Minimum optical phonon frequency and Debye temperature for a set of crystals of space group I4/mmm

We consider 10 crystals of space group I4/mmm. Their minimum optical phonon frequency and Debye temperature, given in the table, are results of PBE calculations carried out in the unnamed code.

```
crystal   min. optical phonon at Γ (cm⁻¹)  elastic Debye temperature (K)
BaMnBiSb                               15                          192.1
LiAuO                                  56                          227.0
Nb2S5                                 -48                          280.9
Sc4AlN5                               -91                          899.9
BaMnBiAs                               37                          212.7
BaO2                                  133                          323.8
SnPb6Se7                              -51                          202.5
Zr2N2O                                169                          391.5
Zr3NbO8                              -201                          598.8
BaMnBiP                                37                          226.9
```

Of the crystals in the table, Sc4AlN5 has the highest Debye temperature, at 899.9 K, and BaMnBiSb the lowest, at 192.1 K. No clear tendency links the minimum optical phonon frequency with the Debye temperature in this set of crystals. Consider the series BaMnBiP 226.9 K, BaMnBiAs 212.7 K, BaMnBiSb 192.1 K. Only one element is exchanged, moving down a group, and the Debye temperature decreases with every step. Averaged over the 3 crystals that contain bismuth, the Debye temperature is 210.6 K. For the remaining crystals the mean is 417.8 K. The phonon frequencies in the table include negative values. These correspond to imaginary frequencies, so the structure cannot be regarded as stable in this form. Whether each of these crystals can be made is not settled by calculations of this kind. Some of them exist only on paper.